Calculated values of band gap and formation energy across crystals of space group C2/m that contain bismuth

The table lists the band gap and formation energy of 8 crystals of space group C2/m that contain bismuth. We calculate all values with optB88-vdW in SIESTA.

```
crystal     band gap (eV)  formation energy (eV/atom)
NaLi2Bi3S6          1.420                       -0.98
Na2LiBi3S6          1.464                       -0.98
MnBiTe3             0.000                       -0.08
MnBiS3              0.366                       -0.65
CuBiCl4             0.392                       -1.07
LiBiCl4             2.679                       -1.65
Ni3Sn2Bi2           0.000                        0.02
AgBiCl4             1.325                       -1.13
```

A higher formation energy mostly goes with a smaller band gap in this set. One exception is Na2LiBi3S6: its formation energy is higher than that of AgBiCl4 (-0.98 eV/atom against -1.13 eV/atom), yet its band gap is larger (1.464 eV against 1.325 eV). For the 3 entries that contain lithium, the average band gap comes to 1.854 eV, while the remaining entries average 0.417 eV.